Here you find 7 point defects in crystals that contain iron with their substitution energy and distance to the site's neighbours, each calculated with PBEsol in the unnamed code.

```
crystal     crystal structure                      defect  substitution energy (eV)  mean distance to neighbours (Å)
FePt3                  P4/mmm  Ag-doped, cell of 32 atoms                     0.801                             2.75
FeNiSb                    R3m  Ag-doped, cell of 24 atoms                     1.768                             2.66
Fe4CoNi2Pt             P4/mmm  Zn-doped, cell of 32 atoms                    -0.102                             2.61
Fe6Ge2B                 P-62m  Sb-doped, cell of 27 atoms                     1.383                             2.54
FeNi3              Cu3Au type  Ta-doped, cell of 32 atoms                     0.067                             2.54
Fe2CoNi2               I4/mmm  Al-doped, cell of 25 atoms                    -1.277                             2.51
LaFeSi                 P4/nmm  Cr-doped, cell of 24 atoms                     1.045                             2.40
```

The distance to the site's neighbours goes up and down with no clear dependence on the substitution energy.

Each defect carries no charge. Atoms that enter or leave the crystal come from or go to the pure elements.